**Outward shift of the neighbours and maximum shift of a host atom of point defects in crystals that contain antimony**

This table contains calculated values of outward shift of the neighbours and maximum shift of a host atom for 11 point defects in crystals that contain antimony. All calculations were done in UPET 0.3.1 using PET-OMat-S.

| crystal | crystal structure | defect | mean outward shift of neighbours (Å) | max. shift of a host atom (Å) |
|---|---|---|---|---|
| RuSb2 | Pnnm | Sb-on-Ru antisite, +0.8% biaxial strain in the (001) plane, cell of 24 atoms | 0.25 | 0.287 |
| GaSb | zinc blende | Sb-on-Ga antisite, cell of 32 atoms | 0.23 | 0.230 |
| AlIn2SbAs2 | P3m1 | Sb-on-Al antisite, cell of 24 atoms | 0.21 | 0.262 |
| Ga3In3SbAs5 | P3m1 | Sb-on-Ga antisite (site 1 of 3), cell of 48 atoms | 0.19 | 0.227 |
| Al2Ga4SbAs5 | P3m1 | As-on-Ga antisite (site 4 of 4), cell of 36 atoms | 0.12 | 0.143 |
| Ca4In4SbAs3 | R3m | Sb-on-Ca antisite (site 1 of 2), cell of 24 atoms | 0.01 | 0.231 |
| LuNiSb | half-Heusler | Ni vacancy, cell of 23 atoms | -0.04 | 0.121 |
| BaTi2Sb2S | P4/mmm | Ba vacancy, cell of 23 atoms | -0.05 | 0.512 |
| Sb2S3 | – | Sb-on-S antisite (3-fold site), sheet, cell of 30 atoms | -0.06 | 0.194 |
| Ga3SbAs2 | P3m1 | Ga vacancy (site 1 of 6), cell of 47 atoms | -0.17 | 0.331 |
| AlGa2Sb2As | P3m1 | Al vacancy, cell of 23 atoms | -0.20 | 0.295 |

A clear trend of the outward shift of the neighbours with the maximum shift of a host atom is not found for these crystals. For the Sb-on-Ga antisite in GaSb and the Sb-on-Ca antisite in Ca4In4SbAs3, the maximum shift of a host atom is nearly the same (0.230 Å, 0.231 Å), whereas the outward shift of the neighbours is 0.23 Å for the Sb-on-Ga antisite in GaSb and 0.01 Å for the Sb-on-Ca antisite in Ca4In4SbAs3. Of all crystals in the table, the Ba vacancy in BaTi2Sb2S has the largest maximum shift of a host atom, at 0.512 Å. The Ni vacancy in LuNiSb has the smallest, at 0.121 Å.